Table of density, lattice parameter a and band gap for crystals with the cubic perovskite structure

The data set covers 8 crystals with the cubic perovskite structure. For each crystal it gives density, lattice parameter a and band gap, calculated with PBE using the unnamed plane-wave code.

| crystal | density (g/cm³) | a (Å) | band gap (eV) |
|---|---|---|---|
| CsCaCl3 | 2.84 | 5.465 | 5.34 |
| YScO3 | 4.68 | 4.011 | 2.39 |
| CsPbBr3 | 4.45 | 6.010 | 1.78 |
| BaMoO3 | 6.98 | 4.060 | 0.00 |
| SrMoO3 | 6.02 | 3.996 | 0.00 |
| CaNbO3 | 4.62 | 4.021 | 0.00 |
| SrNbO3 | 5.66 | 4.062 | 0.00 |
| BaNbO3 | 6.60 | 4.121 | 0.00 |

The density ranges from 2.84 g/cm³ for CsCaCl3 to 6.98 g/cm³ for BaMoO3. A higher density tends to go with a smaller band gap. Compare YScO3 with CsPbBr3. The density of YScO3, 4.68 g/cm³, is higher than the 4.45 g/cm³ of CsPbBr3. The band gap of YScO3, 2.39 eV, is larger than the 1.78 eV of CsPbBr3. This goes against the tendency. In CaNbO3 4.62 g/cm³, SrNbO3 5.66 g/cm³, BaNbO3 6.60 g/cm³, one element goes down its group of the periodic table. The density increases steadily along the series. YScO3 and CaNbO3 have nearly the same density, 4.68 g/cm³ and 4.62 g/cm³. Their band gaps differ clearly, at 2.39 eV and 0.00 eV.

Expect the PBE band gaps to be somewhat low. Measured gaps are usually larger. Volumes from PBE tend to be a little too large. As a result, densities tend to be a little too low.